### Tabulated distance to the site's neighbours and change in volume per atom of point defects in crystals that contain carbon

Listed below are 10 point defects in crystals that contain carbon together with their distance to the site's neighbours and change in volume per atom, as calculated with PET-OMat-S using UPET 0.3.1.

| crystal | crystal structure | defect | mean distance to neighbours (Å) | change in volume (%) |
|---|---|---|---|---|
| Zr3HfCN3 | Amm2 | Bi-doped, cell of 32 atoms | 2.45 | 2.491 |
| NbSi3C4 | P3m1 | 6.25% N | 1.95 | −0.785 |
| VSiC2 | P3m1 | 25% Bi | 2.46 | 13.721 |
| Ti3MoCN3 | Amm2 | W-doped, cell of 32 atoms | 2.16 | 0.132 |
| Zr3MoC4 | R-3m | 25% B | 2.34 | 2.105 |
| TiTaNbC3 | P3m1 | 8.33% P | 2.39 | 3.877 |
| Ta3SiC2 | P6_3/mmc | 6.25% B | 2.24 | 0.375 |
| TiTa3C4 | Pm-3m | 12.5% W | 2.24 | 0.040 |
| Si2C3 | I-4m2 | 8.33% B | 1.94 | 2.058 |
| Ta2VC3 | I4/mmm | 10% Sc | 2.24 | 0.473 |

The table shows a tendency for the change in volume per atom to be larger in crystals whose distance to the site's neighbours is larger. TiTa3C4 with 12.5% W and Si2C3 with 8.33% B run against this tendency. TiTa3C4 with 12.5% W has the larger distance to the site's neighbours of the two (2.24 Å and 1.94 Å), while its change in volume per atom is smaller (0.040 % and 2.058 %). With 13.721 %, the change in volume per atom of VSiC2 with 25% Bi is the largest in the table. That of NbSi3C4 with 6.25% N, −0.785 %, is the smallest.